### Results for crystals that contain germanium: formation energy, density of states near the Fermi level and density

For 13 crystals that contain germanium I computed the formation energy, density of states near the Fermi level and density with LDA in SIESTA. The table gives the results.

```
crystal      structure  formation energy (eV/atom)  DOS within 0.2 eV of the Fermi level (states/eV per atom)  density (g/cm³)
In4GeC2            R3m                        0.84                                                      0.307            6.718
Ge6SnC            P3m1                        0.28                                                      0.055            5.613
Ti3Ge2SnC2        P3m1                        0.25                                                      0.496            5.327
AuGe2         fluorite                        0.14                                                      0.503            9.593
Ge7Pb             P3m1                        0.13                                                      0.130            6.030
Ge9Pb             Imm2                        0.08                                                      0.061            5.860
GeSn              Pmna                        0.05                                                      0.089            5.635
Ge3Sn            P-4m2                        0.04                                                      0.044            5.480
Ge9Sn             Imm2                        0.02                                                      0.025            5.363
NiRuGe        P6_3/mmc                       −0.07                                                      0.823           10.258
Ru3Mo3SiGe2        P-6                       −0.12                                                      1.032            9.935
NiPdGe        P6_3/mmc                       −0.22                                                      0.589           10.140
Ti3Co3Si2Ge        P-6                       −0.84                                                      0.783            6.610
```

Most crystals with a higher density of states near the Fermi level also have a higher density. Ti3Ge2SnC2 and Ge9Pb go against this. Ti3Ge2SnC2 has the higher density of states near the Fermi level of the two (0.496 states/eV per atom against 0.061 states/eV per atom), but its density of 5.327 g/cm³ is lower than the 5.860 g/cm³ of Ge9Pb. Ti3Co3Si2Ge likewise does not follow the tendency when compared with AuGe2. Its density of states near the Fermi level is higher (0.783 states/eV per atom versus 0.503 states/eV per atom), but its density is lower (6.610 g/cm³ versus 9.593 g/cm³). Ti3Ge2SnC2 and AuGe2 have nearly the same density of states near the Fermi level (0.496 states/eV per atom and 0.503 states/eV per atom) but clearly different densities (5.327 g/cm³ and 9.593 g/cm³). The highest density of states near the Fermi level I found is that of Ru3Mo3SiGe2 (1.032 states/eV per atom). The lowest density of states near the Fermi level is that of Ge9Sn (0.025 states/eV per atom).